# Point defects in crystals that contain nickel: distance to the site's neighbours, maximum atomic spin moment and change in volume per atom

I ran PBEsol calculations in VASP for 17 point defects in crystals that contain nickel, and the table collects the resulting distance to the site's neighbours, maximum atomic spin moment and change in volume per atom.

```
crystal,crystal structure,defect,mean distance to neighbours (Å),max. spin moment of an atom (μB),change in volume (%)
MgNi4O8,R-3m,12.5% N,1.8751,0.784,-1.24
Ni3TeO6,R3,"Fe-doped, cell of 40 atoms",2.0550,1.441,0.71
Mn6Ni16Ge7,Fm-3m,"Ga-doped, cell of 29 atoms",2.3042,3.546,0.08
LaNi2As2,P4/nmm,"Co-doped, cell of 30 atoms",2.4048,0.799,-0.13
FeCo2Ni,P4/mmm,12.5% Cu,2.4688,2.582,-0.02
Fe5Co2Ni3,P4/mmm,10% Zn,2.4867,2.588,0.59
Fe2CoNi,Pmmm,25% Ru,2.4967,2.149,0.04
GaNi6Si,P4/mmm,"Co-doped, cell of 32 atoms",2.4978,1.164,0.04
Al4CoNi3,P4/mmm,"Rh-doped, cell of 32 atoms",2.5133,0.204,1.16
Fe5Ni3,C222,"5% Zn, +2% biaxial strain in the (001) plane",2.5290,2.595,0.45
ZnNi,P4/mmm,12.5% Fe,2.5543,2.090,0.71
Fe3Co4Ni5,Pmm2,25% Au,2.5788,2.874,5.51
Ni2Pt,P-3m1,25% Al,2.5979,0.710,3.62
Al3NiPt,P3m1,"Mn-doped, cell of 30 atoms",2.6038,1.854,0.64
CoNiPt,P3m1,11.1% Pd,2.6298,1.841,1.19
Ni3Pt2Ru,C2/m,16.7% Cu,2.6309,0.254,0.46
MnFe2Ni5Pt4,P4mm,10% Au,2.6547,3.461,2.39
```

Of all the crystals in the table, Fe3Co4Ni5 with 25% Au has the largest change in volume per atom, 5.51 %. The smallest change in volume per atom, -1.24 %, belongs to MgNi4O8 with 12.5% N. I see a general tendency for the change in volume per atom to be larger when the distance to the site's neighbours is larger. It is a tendency, not a law. The rule does not hold for Co-doped GaNi6Si compared with Fe-doped Ni3TeO6. Its distance to the site's neighbours is larger (2.4978 Å versus 2.0550 Å), but its change in volume per atom is smaller (0.04 % versus 0.71 %). For ZnNi with 12.5% Fe and Fe3Co4Ni5 with 25% Au, the distances to the site's neighbours of 2.5543 Å and 2.5788 Å are practically the same, while the changes in volume per atom of 0.71 % and 5.51 % differ clearly.